Calculated substitution energy and maximum gap near the Fermi level of point defects in crystals that contain tungsten

This table holds calculated substitution energy and maximum gap near the Fermi level for 9 point defects in crystals that contain tungsten. The calculations were done in GPAW at the PBE+D3(BJ) level.

| crystal | crystal structure | defect | substitution energy (eV) | max. gap near the Fermi level (eV) |
|---|---|---|---|---|
| W2Se3S | P3m1 | Sb-doped, cell of 24 atoms | 2.09 | 0.64 |
| WSeS | P-6m2 | Mo-doped, cell of 36 atoms | −0.38 | 0.53 |
| WMoTeS3 | P3m1 | Bi-doped, cell of 24 atoms | 1.18 | 0.29 |
| WMo3S8 | Pmm2 | Sb-doped, cell of 24 atoms | 5.56 | 0.43 |
| W2SeS3 | P-6m2 | As-doped, cell of 36 atoms | 2.14 | 0.51 |
| W2Mo2SeS7 | P3m1 | P-doped, cell of 48 atoms | 1.80 | 0.32 |
| W3MoSe4S4 | Cm | As-doped, cell of 24 atoms | 1.53 | 0.55 |
| WSe2 | P6_3/mmc | Br-doped, cell of 24 atoms | 1.33 | 0.64 |
| WMoSe3S | P3m1 | As-doped, cell of 24 atoms | 1.49 | 0.48 |

In this table, the maximum gap near the Fermi level and the substitution energy show no clear relation. The 5 crystals that contain molybdenum have a mean maximum gap near the Fermi level of 0.41 eV. For the others, the mean is 0.58 eV. All defects considered here are neutral. Their energies refer to atoms exchanged with the pure elements.